Product of resistivity and mean free path and maximum zone-centre phonon frequency without LO shift of crystals that contain vanadium

The table below lists the product of resistivity and mean free path and maximum zone-centre phonon frequency without LO shift of 7 crystals that contain vanadium, calculated with PBEsol in GPAW.

| crystal | structure | resistivity × mean free path (×10⁻¹⁶ Ω m²) | max. phonon at Γ, no LO shift (cm⁻¹) |
|---|---|---|---|
| TiVC2 | R-3m | 10.460 | 744.1 |
| ZrVC2 | P4/mmm | 10.482 | 730.1 |
| V2GeC | R3m | 11.067 | 687.7 |
| VN | WC type | 49.202 | 607.6 |
| V2B | CdI2 type | 8.629 | 666.2 |
| V2GeC | C2/m | 7.626 | 734.8 |
| TiVSi2 | P4/mmm | 12.341 | 441.5 |

The product of resistivity and mean free path ranges from 7.626 ×10⁻¹⁶ Ω m² for V2GeC (C2/m) to 49.202 ×10⁻¹⁶ Ω m² for VN. Where the product of resistivity and mean free path is larger, the maximum zone-centre phonon frequency without LO shift is mostly lower.

For ZrVC2 (product of resistivity and mean free path 10.482 ×10⁻¹⁶ Ω m², maximum zone-centre phonon frequency without LO shift 730.1 cm⁻¹) and V2B (product of resistivity and mean free path 8.629 ×10⁻¹⁶ Ω m², maximum zone-centre phonon frequency without LO shift 666.2 cm⁻¹), the tendency fails: the larger product of resistivity and mean free path belongs to ZrVC2, yet its maximum zone-centre phonon frequency without LO shift is higher. The 4 crystals that contain carbon have a mean product of resistivity and mean free path of 9.909 ×10⁻¹⁶ Ω m², and the others one of 23.391 ×10⁻¹⁶ Ω m².